### Point defects in crystals that contain niobium and their calculated distance to the site's neighbours, change in volume per atom and substitution energy

Each of the 10 point defects in crystals that contain niobium in the table was calculated with SevenNet-l3i5 using SevenNet, and the columns give their distance to the site's neighbours, change in volume per atom and substitution energy.

| crystal | crystal structure | defect | mean distance to neighbours (Å) | change in volume (%) | substitution energy (eV) |
|---|---|---|---|---|---|
| Nb4N5 | I4/m | O-doped, cell of 36 atoms | 2.2876 | 0.5 | -1.6 |
| LiNbO2 | P6_3/mmc | Mg-doped, cell of 32 atoms | 2.1135 | 0.7 | -0.2 |
| BaNb4O6 | P4/mmm | Sr-doped, cell of 44 atoms | 2.9247 | -0.6 | 0.2 |
| Ti4NbAl2C3 | R3m | B-doped, cell of 40 atoms | 2.2192 | 0.4 | 0.7 |
| TiNb4AlC2 | P-6m2 | Cd-doped, cell of 32 atoms | 3.0256 | 0.8 | 1.1 |
| Ti3Nb2N5 | C2/m | C-doped, cell of 30 atoms | 2.1611 | 0.4 | 1.2 |
| NbO | Pm-3m | F-doped, cell of 24 atoms | 2.1945 | 0.6 | 1.2 |
| TaNbN2 | P-6m2 | S-doped, cell of 48 atoms | 2.3851 | 1.4 | 1.5 |
| Zr3Hf2NbN6 | P2/m | S-doped, cell of 24 atoms | 2.4587 | 3.4 | 1.6 |
| NbRuO4 | Cmmm | Cl-doped, cell of 24 atoms | 2.4219 | 3.4 | 2.7 |

As a rule, though not always, a crystal with a higher substitution energy also has a larger change in volume per atom. The trend does not hold for C-doped Ti3Nb2N5 and Mg-doped LiNbO2. With 1.2 eV, C-doped Ti3Nb2N5 has the higher substitution energy (against -0.2 eV for Mg-doped LiNbO2), but its change in volume per atom is smaller: 0.4 % against 0.7 %. The highest substitution energy in the table belongs to Cl-doped NbRuO4 (2.7 eV), the lowest to O-doped Nb4N5 (-1.6 eV).

The defect energies refer to atoms exchanged with the pure elements, and the defects themselves are neutral.